Antimony-doped crystals that contain tin: distance to the site's neighbours and maximum gap near the Fermi level

Calculations with PBEsol in VASP give the distance to the site's neighbours and maximum gap near the Fermi level of the 10 antimony-doped crystals that contain tin shown in the table.

| crystal | crystal structure | defect | mean distance to neighbours (Å) | max. gap near the Fermi level (eV) |
|---|---|---|---|---|
| Ge4SnTe5 | Cm | Sb-doped, cell of 30 atoms | 2.8869 | 0.27 |
| Ge2SnTe2Se | P3m1 | Sb-doped, cell of 24 atoms | 2.7657 | 0.22 |
| Si4Ge5Sn | Cm | Sb-doped, cell of 30 atoms | 2.6517 | 0.26 |
| Si5Sn | Imm2 | Sb-doped, cell of 30 atoms | 2.6069 | 0.22 |
| Si4Sn | C2/m | Sb-doped, cell of 30 atoms | 2.6054 | 0.24 |
| HfSiGeSnO8 | Imm2 | Sb-doped, cell of 48 atoms | 2.0757 | 1.47 |
| Si3SnO8 | Cmmm | Sb-doped, cell of 24 atoms | 2.0697 | 1.38 |
| Sr3Sn2O7 | Cmcm | Sb-doped, cell of 24 atoms | 2.0568 | 1.74 |
| Si2GeSnO8 | Cmmm | Sb-doped, cell of 48 atoms | 2.0485 | 1.82 |
| GeSn3O8 | P2 | Sb-doped, cell of 24 atoms | 2.0299 | 0.77 |

The distance to the site's neighbours ranges from 2.0299 Å for Sb-doped GeSn3O8 to 2.8869 Å for Sb-doped Ge4SnTe5. The maximum gap near the Fermi level and the distance to the site's neighbours tend to run in opposite directions: where the maximum gap near the Fermi level is larger, the distance to the site's neighbours is usually smaller. Compare Sb-doped Ge4SnTe5 and Sb-doped Si5Sn: the maximum gap near the Fermi level is 0.27 eV for Sb-doped Ge4SnTe5 and 0.22 eV for Sb-doped Si5Sn, so Sb-doped Ge4SnTe5 has the larger maximum gap near the Fermi level. Its distance to the site's neighbours, however, is larger: 2.8869 Å against 2.6069 Å. For the 5 entries that contain oxygen, the distance to the site's neighbours averages 2.0561 Å. For all other entries it averages 2.7033 Å.